Below are the density of states near the Fermi level, surface energy and work function of 9 films with (100) faces. Each value comes from an LDA calculation carried out in Quantum ESPRESSO 7.5.

```
crystal,crystal structure,film,DOS within 0.2 eV of the Fermi level (states/eV per atom),surface energy (J/m²),work function (eV)
YB4(100),P4/mbm,3.5 Å,0.357,2.4,3.806
NaZn2Ga2(100),I4/mmm,4.0 Å,0.430,0.7,3.931
WMo(100),Cmmm,6.3 Å,1.252,4.1,4.333
Sn(100),I4_1/amd,14.5 Å,0.540,0.6,4.350
TaWMo(100),Fmm2,7.9 Å,0.958,3.9,4.376
CoHgPd2O4(100),C2/m,11.8 Å,0.523,2.0,4.484
Ta2NbAl9(100),C2/m,4.2 Å,1.131,2.5,4.497
YVAs4(100),Pmn2_1,3.5 Å,0.913,1.0,4.545
Co4Ru3(100),C2/m,4.1 Å,2.217,3.2,5.182
```

On the whole, the density of states near the Fermi level is higher where the surface energy is higher, although the rule is not strict. One exception is YB4(100), which has a higher surface energy than Sn(100) (2.4 J/m² against 0.6 J/m²) but a lower density of states near the Fermi level (0.357 states/eV per atom against 0.540 states/eV per atom).